Below are the Poisson's ratio, Debye temperature, elastic constant C44 and shear modulus of 16 crystals that contain hafnium. All values were calculated with MACE-MPA-0, using MACE 0.3.16.

| crystal | structure | Poisson's ratio | elastic Debye temperature (K) | C44 (GPa) | shear modulus (GPa) |
|---|---|---|---|---|---|
| SrHfZn2 | P4/mmm | 0.2349 | 244.46 | 33.6 | 31.88 |
| Zr2HfSi3C6 | P31m | 0.3863 | 386.08 | 28.0 | 39.78 |
| Lu3YZr4Hf8 | P-6m2 | 0.2819 | 225.33 | 39.2 | 39.81 |
| HfZn5Ni | P4/mmm | 0.2980 | 307.07 | 72.8 | 45.28 |
| CaHfAs2 | R-3m | 0.2213 | 316.19 | 60.8 | 49.61 |
| ScHfSi | P6_3/mmc | 0.2919 | 332.27 | 70.5 | 52.62 |
| Hf3Cr2Al3 | P6_3/mcm | 0.2983 | 328.92 | 56.7 | 57.02 |
| ZrHfPb2O6 | R3m | 0.3028 | 347.36 | 46.9 | 57.28 |
| Hf6CO | P312 | 0.3107 | 281.13 | 59.3 | 62.37 |
| BaHfAl2O6 | P4/mmm | 0.2859 | 532.22 | 94.1 | 89.82 |
| HfMoP2 | P-3m1 | 0.2641 | 462.48 | 183.0 | 108.92 |
| Hf2BC | R-3m | 0.2523 | 450.33 | 150.6 | 123.18 |
| HfTiVN3 | P3m1 | 0.2774 | 585.39 | 140.6 | 127.83 |
| Hf2NbCN2 | I4mm | 0.2853 | 511.75 | 110.8 | 142.09 |
| Hf2TiC2N | I4mm | 0.2157 | 620.94 | 173.9 | 192.90 |
| HfTa2C3 | P-3m1 | 0.2348 | 592.06 | 246.6 | 227.41 |

Crystals with a higher elastic constant C44 mostly have a higher shear modulus as well. An exception: HfZn5Ni, with a higher elastic constant C44 than ZrHfPb2O6 (72.8 GPa against 46.9 GPa), has a shear modulus of 45.28 GPa, which is lower than the 57.28 GPa of ZrHfPb2O6. In the table, HfTa2C3 has the highest shear modulus, at 227.41 GPa, and SrHfZn2 has the lowest shear modulus, at 31.88 GPa.